Calculated electron affinity, ionisation energy and band gap for films with (11-20) faces

We calculated the electron affinity, ionisation energy and band gap of 14 films with (11-20) faces with rSCAN, using VASP 6.6.1. The results are summarized in the table. Structural relaxation was done beforehand, with PBEsol.

| crystal | crystal structure | film | electron affinity (eV) | ionisation energy (eV) | band gap (eV) |
|---|---|---|---|---|---|
| CdHgS2(11-20) | – | 8 Å, S at the surface | 4.503 | 6.209 | 1.7 |
| RbKCl2(11-20) | R-3m | 11.3 Å | 1.027 | 6.055 | 5.0 |
| MgZnO2(11-20) | P3m1 | 9.8 Å | 3.456 | 6.045 | 2.6 |
| Cd2HgSeS2(11-20) | P3m1 | 8.4 Å | 4.454 | 6.014 | 1.6 |
| HgS(11-20) | wurtzite | 8.3 Å | 4.754 | 5.981 | 1.2 |
| Ga3In2P5(11-20) | R3m | 5.9 Å | 4.880 | 5.594 | 0.7 |
| Al2PN(11-20) | R3m | 6.9 Å | 3.777 | 5.518 | 1.7 |
| Al2SbP(11-20) | R3m | 10.3 Å | 4.615 | 5.220 | 0.6 |
| TlBiS2(11-20) | R-3m | 8.2 Å | 3.203 | 4.923 | 1.7 |
| Ga5In3Bi2N10(11-20) | – | 8 Å, Bi at the surface | 3.163 | 4.914 | 1.8 |
| In2CS(11-20) | P3m1 | 5.7 Å | 4.509 | 4.907 | 0.4 |
| GaAlN2(11-20) | R-3m | 7.3 Å | 4.656 | 4.835 | 0.2 |
| BiSb(11-20) | R3m | 13.3 Å | 4.297 | 4.617 | 0.3 |
| Sc3C2F(11-20) | P-3m1 | 8.3 Å | 2.883 | 3.477 | 0.6 |

Among these crystals, CdHgS2(11-20) has the highest ionisation energy (6.209 eV) and Sc3C2F(11-20) the lowest (3.477 eV). Crystals with a higher ionisation energy tend to have a larger band gap as well.

For HgS(11-20) and Ga5In3Bi2N10(11-20), the relation is reversed. The ionisation energy of HgS(11-20) is higher (5.981 eV against 4.914 eV), but its band gap is smaller (1.2 eV against 1.8 eV). Taking only the 3 crystals that contain mercury, the ionisation energy averages 6.068 eV. The remaining crystals average 5.100 eV.